For 8 crystals that contain aluminium, the elastic constant C11, elastic constant C13, elastic constant C44 and volume per atom listed here were obtained from calculations with PET-OMAD-S, carried out in UPET 0.3.1.

| crystal | C11 (GPa) | C13 (GPa) | C44 (GPa) | volume per atom (Å³) |
|---|---|---|---|---|
| SrAl2Bi2 (P6_3/mmc) | 70 | 24 | 26.4 | 31.47 |
| AlIn4Sb3As2 (R3m) | 80 | 27 | 19.8 | 30.89 |
| AlIn4As5 (I-4m2) | 96 | 44 | 34.7 | 27.10 |
| TiAlGa (I4_1md) | 175 | 57 | 69.6 | 15.26 |
| Al3Cu (I4/mmm) | 130 | 59 | 21.7 | 14.76 |
| YSc2Al3N6 (P3m1) | 427 | 75 | 130.1 | 10.21 |
| Al3GaPN3 (P3m1) | 233 | 90 | 69.8 | 12.70 |
| NbAlRu2 (P4/mmm) | 374 | 134 | 105.2 | 14.35 |

In general, a larger volume per atom is accompanied by a lower elastic constant C11, though the relation is not strict. The tendency does not hold for TiAlGa and Al3Cu. With a volume per atom of 15.26 Å³, TiAlGa lies above Al3Cu at 14.76 Å³, yet the elastic constant C11 of TiAlGa is higher, with 175 GPa against 130 GPa. The values of volume per atom lie between 10.21 Å³, found for YSc2Al3N6, and 31.47 Å³, found for SrAl2Bi2.

Some of these crystals exist only on paper, and calculations of this type do not indicate whether all of them can be produced.